What we had here were 13 titanium-doped crystals, and for each of them we calculated the maximum gap near the Fermi level and substitution energy with PBE, using VASP 6.6.1.

<table>
<tr><th>crystal</th><th>crystal structure</th><th>defect</th><th>max. gap near the Fermi level (eV)</th><th>substitution energy (eV)</th></tr>
<tr><td>Al2O3</td><td>R-3c</td><td>Ti-doped, cell of 40 atoms</td><td>4.102</td><td>1.479</td></tr>
<tr><td>HfO2</td><td>P4_2/nmc</td><td>Ti-doped, cell of 24 atoms</td><td>3.476</td><td>1.700</td></tr>
<tr><td>ZrHfO4</td><td>P-4m2</td><td>Ti-doped, cell of 24 atoms</td><td>3.431</td><td>1.462</td></tr>
<tr><td>Y2O3</td><td>Ia-3</td><td>Ti-doped, cell of 40 atoms</td><td>3.369</td><td>2.570</td></tr>
<tr><td>MgTa2O6</td><td>P4_2/mnm</td><td>Ti-doped, cell of 36 atoms</td><td>2.700</td><td>1.933</td></tr>
<tr><td>LaYAl2O6</td><td>R32</td><td>Ti-doped, cell of 40 atoms</td><td>2.426</td><td>3.940</td></tr>
<tr><td>NbTl3Se4</td><td>I-43m</td><td>Ti-doped, cell of 32 atoms</td><td>1.982</td><td>0.410</td></tr>
<tr><td>YSc2In2N5</td><td>R3m</td><td>Ti-doped, cell of 40 atoms</td><td>0.995</td><td>0.720</td></tr>
<tr><td>Al2AsP</td><td>P-4m2</td><td>Ti-doped, cell of 32 atoms</td><td>0.879</td><td>0.914</td></tr>
<tr><td>AlGa3In2N6</td><td>P3m1</td><td>Ti-doped, cell of 48 atoms</td><td>0.439</td><td>0.340</td></tr>
<tr><td>Sc2AlN3</td><td>Immm</td><td>Ti-doped, cell of 30 atoms</td><td>0.388</td><td>0.328</td></tr>
<tr><td>CrCuGe2O6</td><td>R3</td><td>Ti-doped, cell of 40 atoms</td><td>0.362</td><td>-2.371</td></tr>
<tr><td>YAl2N3</td><td>P-3m1</td><td>Ti-doped, cell of 24 atoms</td><td>0.319</td><td>-1.032</td></tr>
</table>

Ti-doped Al2O3 stood out with the largest maximum gap near the Fermi level of the set, 4.102 eV, and Ti-doped YAl2N3 with the smallest maximum gap near the Fermi level, 0.319 eV. There was a rough trend: a larger maximum gap near the Fermi level tended to come with a higher substitution energy. One exception was Ti-doped Al2O3 against Ti-doped LaYAl2O6. Ti-doped Al2O3 had the larger maximum gap near the Fermi level (4.102 eV against 2.426 eV), yet its substitution energy was lower, 1.479 eV against 3.940 eV. We grouped together the 7 crystals that contain oxygen. Their maximum gap near the Fermi level averaged 2.838 eV, while the other crystals averaged 0.834 eV.

All defects were taken as neutral, with energies referred to atoms exchanged with the pure elements.